Table of maximum atomic spin moment and density of states near the Fermi level for crystals of space group Fm-3m

The table below lists the maximum atomic spin moment and density of states near the Fermi level of 12 crystals of space group Fm-3m. All values were calculated with SCAN in VASP. Before these calculations, the structures had been relaxed with another method, PBEsol.

<table>
<tr><th>crystal</th><th>max. spin moment of an atom (μB)</th><th>DOS within 0.2 eV of the Fermi level (states/eV per atom)</th></tr>
<tr><td>Sr2CoWO6</td><td>2.7</td><td>0.446</td></tr>
<tr><td>ReWPb2O6</td><td>1.6</td><td>0.229</td></tr>
<tr><td>K2MoCl6</td><td>1.8</td><td>0.549</td></tr>
<tr><td>Sr2CdOsO6</td><td>1.4</td><td>0.387</td></tr>
<tr><td>Ni3Pd</td><td>0.8</td><td>0.926</td></tr>
<tr><td>ZrRuPb2O6</td><td>0.0</td><td>0.597</td></tr>
<tr><td>K2MnAgF6</td><td>3.9</td><td>0.194</td></tr>
<tr><td>La2AlRuO6</td><td>0.7</td><td>0.298</td></tr>
<tr><td>K2AgRuF6</td><td>0.8</td><td>0.758</td></tr>
<tr><td>Sr2CuSbO6</td><td>1.0</td><td>0.175</td></tr>
<tr><td>Sr2CuWO6</td><td>0.7</td><td>0.196</td></tr>
<tr><td>SrRu2PbO6</td><td>1.3</td><td>0.213</td></tr>
</table>

Knowing the density of states near the Fermi level of a crystal here tells one little about its maximum atomic spin moment. Of the crystals listed, K2MnAgF6 has the largest maximum atomic spin moment, at 3.9 μB, and ZrRuPb2O6 has the smallest maximum atomic spin moment, at 0.0 μB. For the 4 crystals that contain ruthenium, the mean maximum atomic spin moment comes to 0.7 μB. The remaining crystals give a mean of 1.7 μB. A similar density of states near the Fermi level does not guarantee a similar maximum atomic spin moment. For K2MnAgF6 and Sr2CuWO6 the density of states near the Fermi level is 0.194 states/eV per atom and 0.196 states/eV per atom, while the maximum atomic spin moment is 3.9 μB and 0.7 μB.